### Calculated transverse speed of sound, mean nearest-neighbour distance, Young's modulus and Poisson's ratio of crystals of three elements

For 9 crystals of three elements we collect here the transverse speed of sound, mean nearest-neighbour distance, Young's modulus and Poisson's ratio, obtained from calculations with EAM in LAMMPS 22 Jul 2025.

| crystal | structure | transverse speed of sound (km/s) | mean nearest-neighbour distance (Å) | Young's modulus (GPa) | Poisson's ratio |
|---|---|---|---|---|---|
| Co2NiCu2 | Immm | 2.75 | 2.50 | 176.04 | 0.312 |
| CoNi2Cu3 | Pmmm | 2.73 | 2.49 | 171.36 | 0.289 |
| Co2CuAg | P-6m2 | 2.19 | 2.56 | 120.48 | 0.357 |
| Co5CuAg2 | P3m1 | 2.19 | 2.55 | 120.63 | 0.361 |
| Fe2CoPd | Pmmm | 2.17 | 2.54 | 119.13 | 0.372 |
| Co5NiPt2 | Immm | 2.10 | 2.55 | 156.95 | 0.364 |
| Co2NiPt3 | C2/m | 1.97 | 2.60 | 174.87 | 0.371 |
| FeNiPt2 | P2/m | 1.82 | 2.60 | 151.48 | 0.379 |
| Cu6AuPd | Fm-3m | 1.57 | 2.63 | 75.43 | 0.388 |

As a rule, crystals with a higher transverse speed of sound tend to have a smaller mean nearest-neighbour distance, though the tendency is not strict. The tendency breaks down for Co2CuAg and Fe2CoPd: Co2CuAg has the higher transverse speed of sound of the two (2.19 km/s against 2.17 km/s), yet its mean nearest-neighbour distance (2.56 Å) is larger than that of Fe2CoPd (2.54 Å). The mean nearest-neighbour distance is largest for Cu6AuPd (2.63 Å) and smallest for CoNi2Cu3 (2.49 Å).